## Band gaps of crystals that contain oxygen

GPAW was used with LDA to calculate band gaps. The calculations cover 10 crystals that contain oxygen. The table below gives the results. The calculations start from structures that had already been relaxed with PBE. The chemical formula alone gives the mean atomic mass. It is listed for reference, not as a calculated result. The band gaps here were calculated with LDA. Such band gaps are usually smaller than measured ones.

```
crystal             mean atomic mass (u)  band gap (eV)
MgZnO2 (C2/m)                         30            2.0
HfSi3O8 (P-4)                         33            5.0
PdAs2O6 (P-31m)                       39            0.0
ZrNbO4 (P4/mmm)                       41            0.0
KScSn2O6 (P4/mmm)                     42            1.1
Sr2AlSbO6 (Fm-3m)                     42            1.8
Sr5Sb3O12 (P-1)                       50            0.0
KLiTa2O6 (R3)                         50            2.6
TiAlBi2O6 (P4/mmm)                    59            0.0
LaTaO4 (P-4m2)                        64            2.0
```

No clear tendency links the band gap to the mean atomic mass in these data.